Change in volume per atom and distance to the site's neighbours of point defects in crystals that contain selenium

This entry covers 9 point defects in crystals that contain selenium. Their change in volume per atom and distance to the site's neighbours come from PBE calculations run in Quantum ESPRESSO.

```
crystal     crystal structure                      defect  change in volume (%)  mean distance to neighbours (Å)
InAgSeO            I2_12_12_1                      25% Hg                -0.225                            2.359
PdSe2                    Pa-3                      25% Co                -5.455                            2.431
In2Cu2Se3S                 C2                    8.33% As                 0.051                            2.500
RbKPt4Se6                 R3m  Ir-doped, cell of 24 atoms                -0.192                            2.526
ZnCd5Se5S                  Cm                      10% Au                -1.093                            2.605
RuSe2                    Pnnm                     6.25% I                 2.717                            2.659
SrAgSeF                P4/nmm                    12.5% As                 0.202                            2.667
Y2MgSe4                spinel                    12.5% Hf                -1.745                            2.729
Pb2SeS                     Pm                      25% As                -2.178                            2.998
```

The largest distance to the site's neighbours belongs to Pb2SeS with 25% As, and the smallest to InAgSeO with 25% Hg. No clear link between the distance to the site's neighbours and the change in volume per atom shows up in these results.